The table lists minimum direct gap, ionisation energy and electron affinity for 12 films with (010) faces, calculated with PBE0@PBE in GPAW 26.7.0. Structures: relaxed with PBEsol prior to the calculations reported here.

| crystal | crystal structure | film | minimum direct gap (eV) | ionisation energy (eV) | electron affinity (eV) |
|---|---|---|---|---|---|
| Si5Ge(010) | Imm2 | 5.8 Å, H-capped | 2.8 | 5.423 | 2.643 |
| MgZn2O3(010) | Imm2 | 19.4 Å | 4.0 | 8.083 | 4.064 |
| MgGeN2(010) | Pna2_1 | 10.0 Å | 4.1 | 6.763 | 2.617 |
| LiGaS2(010) | Pna2_1 | 11.8 Å | 4.8 | 7.519 | 2.724 |
| AlInAsP(010) | Pm | 14.3 Å | 2.6 | 5.955 | 3.780 |
| GeSnO4(010) | Cmmm | 9.8 Å | 3.2 | 8.902 | 5.739 |
| ZrS2(010) | P2_1/c | 9.5 Å | 2.8 | 4.961 | 2.533 |
| Si2Ge3Sn(010) | Imm2 | 18.2 Å, H-capped | 1.7 | 4.807 | 3.063 |
| AlGaIn3As5(010) | Cm | 8.4 Å | 2.3 | 5.712 | 3.460 |
| MgSiN2(010) | Pna2_1 | 9.7 Å | 5.2 | 6.811 | 1.853 |
| Si2N2O(010) | Cmc2_1 | 11.0 Å | 5.5 | 7.917 | 2.545 |
| InI(010) | Cmcm | 12.5 Å | 2.6 | 5.117 | 2.687 |

Crystals with a higher ionisation energy tend to have a larger minimum direct gap. An exception is GeSnO4(010): its ionisation energy is higher than that of MgSiN2(010) (8.902 eV against 6.811 eV), but its minimum direct gap is smaller (3.2 eV against 5.2 eV). A further exception is AlGaIn3As5(010): its ionisation energy is higher than that of ZrS2(010) (5.712 eV against 4.961 eV), yet its minimum direct gap is smaller (2.3 eV against 2.8 eV). The ionisation energy is highest for GeSnO4(010) (8.902 eV) and lowest for Si2Ge3Sn(010) (4.807 eV).